The table lists substitution energy and change in volume per atom for 13 point defects in crystals that contain aluminium, all calculated with MACE-MPA-0+D3(BJ) in MACE.

```
crystal	crystal structure	defect	substitution energy (eV)	change in volume (%)
AlCuO2	P6_3/mmc	S-doped, cell of 32 atoms	4.523	4.16
InAlN2	P3m1	Cd-doped, cell of 36 atoms	3.943	2.39
Al4AsP3	Amm2	Pb-doped, cell of 32 atoms	2.235	1.97
Al3GaIn2N6	P3m1	Se-doped, cell of 36 atoms	1.341	4.16
Al2GaIn2As5	R3m	Si-doped, cell of 30 atoms	1.306	0.03
Al2Ru	Fddd	Mn-doped, cell of 48 atoms	1.277	-0.08
Mg2Al2Se5	P-3m1	In-doped, cell of 36 atoms	0.813	1.40
Al2In2Sb3As	Pmm2	Cd-doped, cell of 32 atoms	0.200	0.03
AlBP2	P3m1	Sc-doped, cell of 36 atoms	-0.131	-0.25
Al2In4Sb5P	P3m1	Te-doped, cell of 36 atoms	-0.326	0.13
AlGa2SbP2	P3m1	S-doped, cell of 24 atoms	-0.440	0.30
Al2Se2BrCl	Pmm2	O-doped, −1.2% biaxial strain in the (001) plane, cell of 24 atoms	-1.132	-0.39
AlGaIn4N6	P3m1	O-doped, cell of 36 atoms	-2.727	-0.13
```

A tendency is clear: where the change in volume per atom is larger, the substitution energy is mostly higher too. Compare S-doped AlGa2SbP2 with Mn-doped Al2Ru: S-doped AlGa2SbP2 has the larger change in volume per atom, 0.30 % against −0.08 %, and still its substitution energy (−0.440 eV) is lower than that of Mn-doped Al2Ru (1.277 eV).